# Maximum atomic spin moment and gap between filled and empty levels in a set of point defects in crystals that contain aluminium

Below are the maximum atomic spin moment and gap between filled and empty levels of 8 point defects in crystals that contain aluminium. We calculated them with LAK, using VASP. Structural relaxation was done first, with PBEsol, not with the method used for the values here.

```
crystal	crystal structure	defect	max. spin moment of an atom (μB)	gap between filled and empty levels (eV)
Al2GaInO6	R3	Al vacancy (site 1 of 2), cell of 39 atoms	0.427	0.0
Ba2TaAlO6	Fm-3m	Ta vacancy, cell of 39 atoms	0.475	0.0
ScAl3O6	R3	Zr-doped, cell of 40 atoms	0.544	0.0
ZnAl2O4	spinel	Zn vacancy, cell of 27 atoms	0.405	0.0
Al6Sb3As2P	P31m	P-on-Al antisite (next to 1 As and 3 Sb), cell of 36 atoms	0.000	0.1
Al4SbAs2P	Pm	As interstitial, cell of 33 atoms	0.183	0.2
GaAlN2	P-4m2	N vacancy, cell of 31 atoms	0.167	0.5
AlB5N6	R3	O-doped, cell of 48 atoms	0.374	2.3
```

- For the 4 crystals that contain oxygen, the gap between filled and empty levels averages 0.0 eV. For all the others it averages 0.8 eV.
- Here maximum atomic spin moment and gap between filled and empty levels mostly move in opposite directions. A larger maximum atomic spin moment usually comes with a smaller gap between filled and empty levels.
- O-doped AlB5N6 is an exception. Its maximum atomic spin moment is larger than that of the P-on-Al antisite in Al6Sb3As2P (0.374 μB against 0.000 μB). Yet its gap between filled and empty levels is larger: 2.3 eV against 0.1 eV.